Crystals that contain carbon: formation energy and density of states near the Fermi level

Here you will find 10 crystals that contain carbon, each with its formation energy and density of states near the Fermi level as calculated in VASP at the PBE+D3(BJ) level.

| crystal | formation energy (eV/atom) | DOS within 0.2 eV of the Fermi level (states/eV per atom) |
|---|---|---|
| YCBr (C2/m) | -1.2635 | 0.275 |
| Li2Be2TeC (P4mm) | -0.1012 | 0.167 |
| Li2C3 (C2/m) | 0.2265 | 0.144 |
| ZnSiCS (R3m) | 0.2591 | 0.225 |
| SiC (NiAs type) | 0.3941 | 0.110 |
| CuSe2C2N2 (P-1) | 0.3958 | 0.281 |
| TiSnPbC (Pmm2) | 0.4139 | 0.601 |
| HgSiSeC (R3m) | 0.6878 | 0.350 |
| Ge3PbC4 (P3m1) | 1.1471 | 0.496 |
| SnC7 (P-6m2) | 2.2534 | 0.099 |

Of all the crystals listed, TiSnPbC comes out with the highest density of states near the Fermi level (0.601 states/eV per atom), while SnC7 has the lowest (0.099 states/eV per atom). No clear link between the formation energy and the density of states near the Fermi level shows up in these results.